Values of change in volume per atom and distance to the site's neighbours were calculated for 14 point defects in crystals that contain ruthenium using PBEsol in the unnamed plane-wave code and are tabulated here.

| crystal | crystal structure | defect | change in volume (%) | mean distance to neighbours (Å) |
|---|---|---|---|---|
| Sr2LaRuO6 | R-3 | Sc-doped, cell of 40 atoms | −4.3 | 2.12 |
| RuO2 | Pa-3 | S-doped, cell of 48 atoms | 1.9 | 2.13 |
| RuP2 | Pnnm | 12.5% Co | −1.4 | 2.28 |
| BaRu2O6 | P-31m | 5.56% Cl | 2.7 | 2.42 |
| RuPSe | P2_1/c | 12.5% Te | 3.3 | 2.53 |
| CoNiPtRu | P4mm | 25% Cu | 0.5 | 2.60 |
| Al2Ru | Fddd | 3.12% Si | −0.2 | 2.61 |
| AlRu | CsCl type | 12.5% Sb | 2.7 | 2.62 |
| RuSi | P2_13 | Co-doped, cell of 32 atoms | −0.9 | 2.64 |
| RuTeSe | Pmn2_1 | Bi-doped, cell of 24 atoms | 2.1 | 2.70 |
| NiRuSiGe | P2_1 | 12.5% Au | 1.4 | 2.74 |
| Al2CuRu | P4/mmm | Ga-doped, cell of 32 atoms | 0.1 | 2.75 |
| RuSe2 | Pa-3 | Bi-doped, cell of 24 atoms | 6.6 | 2.78 |
| ZrRuAs | P-62m | Mo-doped, cell of 27 atoms | −1.1 | 3.00 |

The distance to the site's neighbours ranges from 2.12 Å for Sc-doped Sr2LaRuO6 to 3.00 Å for Mo-doped ZrRuAs. The data give no clear connection between change in volume per atom and distance to the site's neighbours.